Crystals of space group Imm2: volume per atom and minimum optical phonon frequency

For 18 crystals of space group Imm2, I calculated volume per atom and minimum optical phonon frequency with PET-OMAD-S in UPET, and the table collects them. Mean atomic mass in the table comes from the formula, not from the calculations.

```
crystal      volume per atom (Å³)  min. optical phonon at Γ (cm⁻¹)  mean atomic mass (u)
ZrTaNbN3                    10.90                           -107.8                  67.9
LiInB2C2                    11.73                            -44.7                  27.9
Y2Sc4AlN7                   11.75                           -215.2                  34.5
YGaInN3                     12.19                           -175.1                  52.6
Si3GeC2                     13.07                            182.8                  30.2
HfSi2SnC2                   14.68                            -58.0                  62.9
NbMo                        16.33                             97.3                  94.4
Ga2In3As2N3                 17.83                             12.8                  67.6
Ga3SbAsP                    23.57                             62.2                  72.8
AlGa2SbAs2                  24.71                             63.4                  73.0
GaIn2As3                    26.31                             49.5                  87.4
K2TiBr2Cl4                  27.32                            -30.6                  47.5
Ge4Sn2Pb3C                  27.35                             22.3                 116.2
AlInSbAs3                   28.03                            -29.8                  81.4
GeSb2Te2Se2                 28.44                            -75.6                 104.2
GaSbTeS2                    29.45                           -154.9                  76.6
BiSbTe2Se                   29.75                            -41.7                 133.0
GeSn2Pb2                    34.78                             19.0                 144.9
```

For Y2Sc4AlN7 the minimum optical phonon frequency is -215.2 cm⁻¹, the lowest in the set, whereas Si3GeC2 reaches 182.8 cm⁻¹, the highest. For these crystals, knowing the minimum optical phonon frequency tells you little about the mean atomic mass. If you take the 4 crystals that contain nitrogen, their minimum optical phonon frequency averages -121.3 cm⁻¹, while the rest come to 4.4 cm⁻¹.

A negative entry in the phonon table is how an imaginary frequency is usually listed, and an imaginary mode means the structure is not stable in this form.